Calculated values of change in volume per atom and distance to the site's neighbours for 14 point defects in crystals that contain aluminium are collected in the table. The calculations used PET-MAD-S 1.6+D3(BJ) in UPET.

```
crystal    crystal structure                                                                 defect  change in volume (%)  mean distance to neighbours (Å)
Al2Ga5As7                R3m                                             Zn-doped, cell of 42 atoms                -0.222                             2.42
YSc4AlN6                  C2                                                                16.7% C                 2.385                             2.26
Al2Ga3As5                 Cm                                              P-doped, cell of 30 atoms                -0.764                             2.38
YAlO3                   Imma                                             Cd-doped, cell of 40 atoms                 0.030                             2.33
AlGaSbAs                P3m1     Se-doped, −2% biaxial strain in the (0001) plane, cell of 36 atoms                -0.528                             2.54
AlSb                  Cmc2_1  Pb-doped, +0.5% biaxial strain in the (11-20) plane, cell of 32 atoms                 0.892                             2.90
Al4C3                   R-3m                                             Cd-doped, cell of 28 atoms                 2.703                             2.30
AlAgS2                  P3m1                                                               12.5% Te                 5.963                             2.62
AlAgO2              P6_3/mmc                                             Ga-doped, cell of 32 atoms                 1.127                             1.97
AlP              zinc blende                                             Se-doped, cell of 54 atoms                 0.385                             2.50
GaAlAs2               Pmn2_1                                             Zn-doped, cell of 32 atoms                -0.281                             2.42
AlGa5P2N4                 Cm                                                                12.5% C                 0.325                             1.98
Al5As2P3               I-4m2                                             Zn-doped, cell of 50 atoms                -0.124                             2.42
Ga3AlN4                   Cm                                                               16.7% Zn                 0.633                             1.98
```

With 2.90 Å, Pb-doped AlSb has the largest distance to the site's neighbours in the table, while Ga-doped AlAgO2 has the smallest, 1.97 Å. Comparing the distance to the site's neighbours with the change in volume per atom row by row gives no clear pattern. A mean distance to the site's neighbours of 2.07 Å belongs to the 3 crystals that contain nitrogen. For the remaining crystals it is 2.44 Å.